**Calculated maximum atomic spin moment and surface energy for films with (11-20) faces that contain copper**

The table summarizes the maximum atomic spin moment and surface energy computed for 7 films with (11-20) faces that contain copper, using the PBE method as implemented in GPAW.

```
crystal          crystal structure   film  max. spin moment of an atom (μB)  surface energy (J/m²)
CrCuAsBr(11-20)                R3m  5.6 Å                             3.398                  0.283
FeCuSe2(11-20)                P3m1  3.9 Å                             2.691                  0.300
CrCuS2(11-20)                  R3m  5.3 Å                             2.880                  0.620
AlCoCu(11-20)                 P3m1  4.0 Å                             1.584                  1.779
CoCu(11-20)                WC type  6.2 Å                             1.889                  1.918
NiCu(11-20)                   R-3m  7.5 Å                             0.532                  1.966
CoNiCu(11-20)                 P3m1  5.0 Å                             1.895                  2.058
```

The maximum atomic spin moments range from 0.532 μB for NiCu(11-20) to 3.398 μB for CrCuAsBr(11-20). As a general tendency, crystals whose maximum atomic spin moment is larger have a lower surface energy. This tendency is not followed by CoNiCu(11-20) and AlCoCu(11-20). Although the maximum atomic spin moment of CoNiCu(11-20) is larger (1.895 μB against 1.584 μB), its surface energy of 2.058 J/m² is higher than the 1.779 J/m² of AlCoCu(11-20).